## Calculated volume per atom, effective electron mass and density of crystals that contain aluminium

I used the unnamed code with r2SCAN to calculate the volume per atom, effective electron mass and density for 18 crystals that contain aluminium. The table gives the values I obtained. The mean atomic mass follows from the formula of each crystal and was not obtained from the calculations.

| crystal | structure | volume per atom (Å³) | mean atomic mass (u) | electron mass (mₑ) | density (g/cm³) |
|---|---|---|---|---|---|
| Lu3ScAl2Ga2O12 | R3 | 10.54 | 47.76 | 0.46 | 7.527 |
| La2LuAl3O9 | P-3m1 | 10.50 | 45.18 | 0.53 | 7.142 |
| LuYAl2O6 | P4/mmm | 9.87 | 41.38 | 0.47 | 6.962 |
| Al2GaAg3O6 | C2/m | 11.32 | 45.27 | 0.46 | 6.639 |
| ScAl2BiO6 | R32 | 10.14 | 40.39 | 0.49 | 6.614 |
| Y2Al2InN5 | R3m | 11.69 | 41.66 | 0.42 | 5.918 |
| Sc2AlInN4 | Pmmm | 10.98 | 35.97 | 0.33 | 5.441 |
| AlIn2B3N6 | P31m | 9.72 | 31.09 | 0.31 | 5.313 |
| Al2Ga2SnO8 | C2/m | 11.14 | 33.85 | 0.34 | 5.048 |
| YAlN2 | P4/mmm | 12.08 | 35.98 | 0.13 | 4.944 |
| Sc2AlGaN4 | Cm | 10.19 | 30.33 | 0.43 | 4.943 |
| AlGaInSb2P | C222_1 | 27.76 | 81.00 | 0.07 | 4.846 |
| AlGaBAs3 | P3m1 | 19.80 | 55.38 | 0.12 | 4.645 |
| ScAl2InN4 | P-42m | 12.53 | 33.72 | 0.28 | 4.467 |
| Al3Ga2In3As2P6 | P1 | 22.91 | 56.28 | 0.20 | 4.080 |
| AlB2SbP2 | P3m1 | 16.82 | 38.72 | 0.36 | 3.824 |
| TiAl2O5 | Cmcm | 10.15 | 22.73 | 2.57 | 3.720 |
| AlB5As2P4 | Cm | 13.72 | 29.56 | 0.31 | 3.579 |

Of all the crystals in the table, TiAl2O5 has the largest effective electron mass (2.57 mₑ) and AlGaInSb2P the smallest (0.07 mₑ). Crystals with a larger volume per atom mostly have a smaller effective electron mass, though this is a tendency and not a strict rule.

I noticed at least one case that does not fit. With 11.32 Å³, the volume per atom of Al2GaAg3O6 is larger than the 9.72 Å³ of AlIn2B3N6, but the effective electron mass of Al2GaAg3O6 is larger, at 0.46 mₑ against 0.31 mₑ. If I only take the 7 crystals that contain oxygen, the mean effective electron mass is 0.76 mₑ. The other crystals give a mean of 0.27 mₑ. I found that ScAl2BiO6 and TiAl2O5 are very close in volume per atom, with 10.14 Å³ and 10.15 Å³, while the effective electron mass is 0.49 mₑ for the first and 2.57 mₑ for the second.